### Tellurium vacancies compared by gap between filled and empty levels and maximum shift of a host atom

Values of gap between filled and empty levels and maximum shift of a host atom were computed with rev-vdW-DF2 in VASP for 11 tellurium vacancies. They are listed below.

```
crystal	crystal structure	defect	gap between filled and empty levels (eV)	max. shift of a host atom (Å)
WMoTe3S	P3m1	Te vacancy (site 2 of 3), cell of 23 atoms	0.163	0.120
Mo4Te5SeS2	Pm	Te vacancy (site 5 of 5), cell of 23 atoms	0.049	0.100
MoTeSe	P-3m1	Te vacancy, cell of 23 atoms	0.000	0.088
W3MoTe8	P-6m2	Te vacancy (site 3 of 4), cell of 35 atoms	0.455	0.271
GeBiSb3Te7	P3m1	Te vacancy (site 2 of 7), cell of 35 atoms	0.194	0.158
Bi3SbTe4S2	R3m	Te vacancy (next to 6 Bi), cell of 29 atoms	0.249	0.343
MoTe2	P6_3/mmc	Te vacancy, −2% biaxial strain in the (0001) plane, cell of 23 atoms	0.201	0.123
Mo4Te5S3	Pm	Te vacancy (site 1 of 5), cell of 23 atoms	0.000	0.062
YGe2SbTe5	P3m1	Te vacancy (next to 3 Ge and 3 Sb), cell of 35 atoms	0.213	0.315
ScGeBi3Te7	P3m1	Te vacancy (site 4 of 7), cell of 35 atoms	0.430	0.264
YInGe2Te5	P3m1	Te vacancy (next to 3 Ge and 3 Y), cell of 35 atoms	0.000	0.175
```

Of the crystals in the table, 3 contain bismuth. Their mean gap between filled and empty levels is 0.291 eV, while that of the others is 0.135 eV. A larger gap between filled and empty levels usually goes together with a larger maximum shift of a host atom in this table. The trend is broken by the Te vacancy in WMoTe3S and the Te vacancy in YInGe2Te5. With 0.163 eV, the Te vacancy in WMoTe3S has a larger gap between filled and empty levels than the Te vacancy in YInGe2Te5 with 0.000 eV, but the maximum shift of a host atom of the Te vacancy in WMoTe3S (0.120 Å) is smaller than that of the Te vacancy in YInGe2Te5 (0.175 Å).